Films that contain zinc: mean nearest-neighbour distance, minimum direct gap and ionisation energy

We report the mean nearest-neighbour distance, minimum direct gap and ionisation energy of 16 films that contain zinc. The values were obtained from r2SCAN calculations in VASP 6.6.1.

\begin{tabular}{lrrrrr}
\hline
crystal & crystal structure & film & mean nearest-neighbour distance (Å) & minimum direct gap (eV) & ionisation energy (eV) \\
\hline
Zn2CdHg3Te6(010) & Cm & 20.1 Å & 2.71 & 1.0 & 5.2 \\
Zn2HgTe3(11-20) & P3m1 & 4.4 Å & 2.61 & 2.2 & 5.5 \\
ZnTe(110) & zinc blende & 4.3 Å & 2.57 & 2.8 & 5.6 \\
ZnPbSeS(10-10) & P6\_3mc & 6.8 Å & 2.49 & 2.5 & 5.6 \\
CaZn2P2(10-11) & P-3m1 & 9.2 Å & 2.46 & 1.3 & 5.1 \\
MgZn2Se3(11-20) & P3m1 & 6.1 Å & 2.42 & 2.7 & 6.0 \\
Zn2TeS(11-20) & R3m & 8.1 Å & 2.37 & 2.3 & 5.7 \\
Zn5TeSeS3(010) & Imm2 & 7.9 Å & 2.34 & 2.0 & 5.4 \\
ZnHgS2(11-20) & R3m & 7.9 Å & 2.34 & 1.7 & 6.1 \\
Mg5ZnO6(010) & Cmmm & 12.7 Å & 2.09 & 4.1 & 4.5 \\
ZnF2(110) & rutile & 10.2 Å & 1.98 & 3.7 & 8.3 \\
La2ZnNiO6(11-20) & R-3 & 8.2 Å & 1.97 & 0.8 & 6.3 \\
ZnO(10-10) & wurtzite & 5.7 Å & 1.88 & 1.7 & 6.0 \\
V2Zn2O7(110) & C2/m & 15.1 Å & 1.77 & 2.6 & 7.7 \\
ZnSiN2(11-20) & P3m1 & 4.6 Å & 1.75 & 1.4 & 5.7 \\
ZnSiO3(11-20) & R3m & 7.8 Å & 1.74 & 3.5 & 7.3 \\
\hline
\end{tabular}

The data give no clear sign that the minimum direct gap depends on the ionisation energy. Mg5ZnO6(010) shows the largest minimum direct gap, 4.1 eV. At the other end, La2ZnNiO6(11-20) has the smallest minimum direct gap, 0.8 eV.